This entry gives the calculated volume per atom and net spin moment per atom for 12 crystals of space group Pm, obtained with PBEsol in VASP. The calculations do not produce the mean atomic mass. The formula alone determines it.

\begin{tabular}{lrrr}
\hline
crystal & mean atomic mass (u) & volume per atom (Å³) & net moment per atom (μB) \\
\hline
AlFe3AuB7 & 38.93 & 9.152 & 0.009 \\
Al3CoNiCu & 43.69 & 11.952 & 0.063 \\
ZnGa2In2CuO8 & 44.71 & 11.662 & 0.072 \\
V3CoNi3Si & 51.99 & 11.421 & 0.173 \\
Co3Ni3Si2Ge & 53.52 & 11.190 & 0.182 \\
TiV2WO8 & 38.47 & 10.315 & 0.264 \\
VMnP2Br2 & 54.61 & 17.638 & 0.365 \\
Co2Pd3Pt2Si & 106.92 & 13.469 & 0.548 \\
Co2Pd5Pt & 105.63 & 13.731 & 0.722 \\
Fe2Ni5Pd4Pt & 85.49 & 12.495 & 0.896 \\
MnFe3NiPt & 79.37 & 11.648 & 1.497 \\
Fe9CoPdPt & 71.92 & 11.982 & 2.204 \\
\hline
\end{tabular}

VMnP2Br2 shows the largest volume per atom in the table, at 17.638 Å³, while AlFe3AuB7 shows the smallest volume per atom, at 9.152 Å³. As a rule, the volume per atom is larger where the mean atomic mass is higher, with some exceptions. Against the trend, the volume per atom of Co3Ni3Si2Ge is smaller than that of Al3CoNiCu, 11.190 Å³ against 11.952 Å³, although its mean atomic mass is higher, 53.52 u against 43.69 u. Likewise, Fe2Ni5Pd4Pt has a higher mean atomic mass than VMnP2Br2 (85.49 u against 54.61 u) and still a smaller volume per atom (12.495 Å³ against 17.638 Å³).